## Density, mean nearest-neighbour distance and formation energy calculated for crystals of space group C2/m

For 8 crystals of space group C2/m we calculated the density, mean nearest-neighbour distance and formation energy with MACE-MPA-0, using MACE. The results are collected in the table below. The mean atomic mass is not a calculated quantity but follows directly from the chemical formula.

| crystal | density (g/cm³) | mean nearest-neighbour distance (Å) | mean atomic mass (u) | formation energy (eV/atom) |
|---|---|---|---|---|
| Zr2NbAl9 | 4.336 | 2.718 | 43.18 | -0.46 |
| Co3Pt2Si10 | 6.574 | 2.324 | 56.52 | -0.46 |
| BaAu2PbO4 | 8.285 | 2.123 | 100.31 | -1.17 |
| ZrHfSn2O8 | 6.829 | 2.096 | 52.93 | -2.69 |
| CaMg2Hg3O6 | 7.178 | 2.062 | 65.54 | -1.71 |
| ZrNbO4 | 4.928 | 2.049 | 41.35 | -3.01 |
| Gd2AlGaO6 | 7.006 | 2.020 | 50.72 | -2.95 |
| ScGaCu2O4 | 5.159 | 1.907 | 38.22 | -1.96 |

BaAu2PbO4 shows the highest density (8.285 g/cm³) and Zr2NbAl9 the lowest (4.336 g/cm³). The density and the mean atomic mass broadly increase together across the table. This tendency is not without exceptions. Gd2AlGaO6 has a higher density than Co3Pt2Si10 (7.006 g/cm³ against 6.574 g/cm³), yet its mean atomic mass is lower (50.72 u against 56.52 u). Of Co3Pt2Si10 and Gd2AlGaO6, the former has the heavier atoms yet is less dense. The difference lies in the volume per atom, which is 14.28 Å³ for Co3Pt2Si10 and 12.02 Å³ for Gd2AlGaO6. ScGaCu2O4 also departs from the trend when compared with Zr2NbAl9, as it combines a higher density (5.159 g/cm³ versus 4.336 g/cm³) with a lower mean atomic mass (38.22 u versus 43.18 u). Since density is the mean atomic mass divided by the volume per atom, the larger volume per atom of Zr2NbAl9 (16.54 Å³, compared with 12.30 Å³ for ScGaCu2O4) accounts for its lower density, even though its atoms are heavier. The mean density is 5.364 g/cm³ for the 3 crystals that contain zirconium and 6.840 g/cm³ for those that do not.